### Net spin moment per atom and work function for a set of films with (001) faces

We ran vdW-DF-cx calculations in SIESTA 5.4.2 for 6 films with (001) faces and report their net spin moment per atom and work function in the following table. The crystal structures were relaxed beforehand with PBE, a different method from the one used for these values.

<table>
<tr><th>crystal</th><th>crystal structure</th><th>film</th><th>net moment per atom (μB)</th><th>work function (eV)</th></tr>
<tr><td>Fe3Ni2(001)</td><td>Immm</td><td>13.3 Å</td><td>1.848</td><td>3.943</td></tr>
<tr><td>FeCo4(001)</td><td>Immm</td><td>18.9 Å</td><td>1.823</td><td>4.086</td></tr>
<tr><td>CoNiPt(001)</td><td>P2/m</td><td>6.4 Å</td><td>1.029</td><td>4.965</td></tr>
<tr><td>Co3Cu2(001)</td><td>Immm</td><td>6.3 Å</td><td>0.993</td><td>4.313</td></tr>
<tr><td>Ni3Pt2(001)</td><td>C2/m</td><td>12.6 Å</td><td>0.583</td><td>4.479</td></tr>
<tr><td>NiPd(001)</td><td>Pmmn</td><td>21.6 Å</td><td>0.530</td><td>4.592</td></tr>
</table>

Fe3Ni2(001) has the largest net spin moment per atom in the table, 1.848 μB, and NiPd(001) the smallest, 0.530 μB. As a rule, the net spin moment per atom tends to be smaller where the work function is larger. An example that does not fit is CoNiPt(001), whose work function (4.965 eV) is larger than that of Ni3Pt2(001) (4.479 eV), although its net spin moment per atom (1.029 μB) is larger than that of Ni3Pt2(001) (0.583 μB).